The table lists band gaps for 6 crystals that contain sodium, calculated with HISS in the unnamed code. Structures used here come from an earlier relaxation with r2SCAN. Unlike the other columns, the mean atomic mass does not come from the calculations but from the formula.

| crystal | structure | mean atomic mass (u) | band gap (eV) |
|---|---|---|---|
| BaNa2SiTe4 | I-42m | 90.2 | 2.019 |
| NaTaO2 | P6_3/mmc | 59.0 | 2.773 |
| BaNa2SiSe4 | I-42m | 65.9 | 3.527 |
| KNaNb2O6 | R3m | 34.4 | 4.398 |
| BaNa2SiS4 | I-42m | 42.5 | 4.412 |
| NaNbO3 | R3m | 32.8 | 4.482 |

Where the band gap is larger, the mean atomic mass is usually lower. Compared with NaTaO2, BaNa2SiSe4 has a larger band gap (3.527 eV against 2.773 eV) but a higher mean atomic mass (65.9 u against 59.0 u), contrary to the tendency. The band gap decreases steadily through the series BaNa2SiS4 4.412 eV, BaNa2SiSe4 3.527 eV, BaNa2SiTe4 2.019 eV, in which one element is replaced by the next heavier member of its group. NaNbO3 has the largest band gap, at 4.482 eV. BaNa2SiTe4 has the smallest, at 2.019 eV.